For each of 9 crystals of space group I4/mmm that contain fluorine, the file records the minimum direct gap and formation energy as calculated with PBEsol using VASP 6.6.1.

```
crystal,minimum direct gap (eV),formation energy (eV/atom)
LiBrF,0.66,-1.75
Rb2HgF4,3.34,-2.18
Li5Br4F,3.74,-1.77
K2ZnF4,5.65,-2.62
Cs2HgF4,3.37,-2.22
Mg3In2O5F2,1.34,-1.99
Na3Li2F5,6.42,-2.78
Rb3YF6,5.10,-3.24
Rb2MgF4,6.56,-3.13
```

- The values of minimum direct gap span from 0.66 eV (LiBrF) up to 6.56 eV (Rb2MgF4).
- In most cases, the entries with a larger minimum direct gap are those with a lower formation energy.
- One counter-example is Li5Br4F, whose minimum direct gap of 3.74 eV is larger than the 3.34 eV of Rb2HgF4. Even so, its formation energy is higher, at -1.77 eV/atom compared with -2.18 eV/atom.
- The same holds for Na3Li2F5 compared with Rb3YF6: although the minimum direct gap of Na3Li2F5 (6.42 eV) is larger than that of Rb3YF6 (5.10 eV), the formation energy of Na3Li2F5 is higher, at -2.78 eV/atom against -3.24 eV/atom.